# Crystals of space group Pmm2 that contain silicon: maximum zone-centre phonon frequency without LO shift, minimum optical phonon frequency and mean nearest-neighbour distance

Below are the maximum zone-centre phonon frequency without LO shift, minimum optical phonon frequency and mean nearest-neighbour distance of 16 crystals of space group Pmm2 that contain silicon. They come from PET-OMAD-S calculations in UPET 0.3.1.

| crystal | max. phonon at Γ, no LO shift (cm⁻¹) | min. optical phonon at Γ (cm⁻¹) | mean nearest-neighbour distance (Å) |
|---|---|---|---|
| GaCu6Si | 283 | 99.0 | 2.5219 |
| BaCaAu2Si2 | 349 | 59.5 | 2.7212 |
| Zr3HfSi4 | 362 | -116.5 | 2.7215 |
| ZrSi3Ge4 | 378 | -41.0 | 2.4318 |
| ZrSi5Ge6 | 386 | -34.2 | 2.4138 |
| TaNbSiGe | 412 | 76.3 | 2.6295 |
| Ta3VSi4 | 414 | 66.8 | 2.5832 |
| TiTa2NbSi4 | 418 | 59.4 | 2.6149 |
| HfNb3Si4 | 422 | 60.0 | 2.6302 |
| Ta2W2Si3Ge | 430 | 72.6 | 2.5547 |
| Si5Sn3 | 439 | 46.2 | 2.4665 |
| HfTi3Si8 | 459 | 98.3 | 2.5048 |
| Si7Sn | 491 | 70.4 | 2.3784 |
| Si7Ge | 498 | 100.0 | 2.3556 |
| Ti3NbSi2C2 | 721 | 100.8 | 2.2463 |
| Si3SnPbC3 | 747 | 75.0 | 2.0819 |

Zr3HfSi4 has the largest mean nearest-neighbour distance, 2.7215 Å. Si3SnPbC3 has the smallest mean nearest-neighbour distance, 2.0819 Å. A trend links the two properties. When the mean nearest-neighbour distance is larger, the maximum zone-centre phonon frequency without LO shift is usually lower. HfNb3Si4 and GaCu6Si go against this trend. The mean nearest-neighbour distance of HfNb3Si4 is larger (2.6302 Å against 2.5219 Å). Yet its maximum zone-centre phonon frequency without LO shift is higher: 422 cm⁻¹ against 283 cm⁻¹. The table lists phonon frequencies. A negative value stands for an imaginary frequency. Such a mode shows that the structure is unstable in this form.